# Calculated refractive index, minimum direct gap and static permittivity in crystals that contain germanium

This table covers 15 crystals that contain germanium. For each crystal it gives refractive index, minimum direct gap and static permittivity, as calculated with PBEsol in VASP.

```
crystal      structure  long-wavelength refractive index  minimum direct gap (eV)  static relative permittivity
CsGeF3             R3c                              1.61                      4.1                          7.22
Li8GeSnO8         Amm2                              1.78                      3.2                          7.42
Si3GeO8           P2/m                              1.91                      3.8                         11.40
MgGeO3             R32                              1.95                      3.1                         11.38
HfGeO4           I-4m2                              2.05                      3.4                         12.22
SiGeSn2O8         Imm2                              2.07                      1.6                         22.37
Hf2SiGeO8          I-4                              2.12                      4.7                         16.05
Hf2SiGeO8         Cmmm                              2.13                      1.6                         20.93
Hf2GeSnO8         P2/m                              2.15                      1.9                         19.09
ZrHfGeSnO8          Pm                              2.18                      2.0                         20.38
In2Ge2O7         Fd-3m                              2.18                      1.4                         20.00
Zr2GeSnO8         Cmm2                              2.21                      2.5                         32.52
GeSb2O6          P-31m                              2.31                      1.9                         54.44
TiGeO4          P2_1/c                              2.49                      1.5                        197.96
Nb4Co4SiGe3      P-43m                              4.75                      1.3                         33.48
```

The static permittivity and the minimum direct gap tend to move in opposite directions in this table. Compare GeSb2O6 with In2Ge2O7. The static permittivity of GeSb2O6 is higher: 54.44 against 20.00. The minimum direct gap of GeSb2O6 is larger: 1.9 eV against 1.4 eV. At 4.7 eV, Hf2SiGeO8 (I-4) has the largest minimum direct gap in the table. At the other end stands Nb4Co4SiGe3, with 1.3 eV.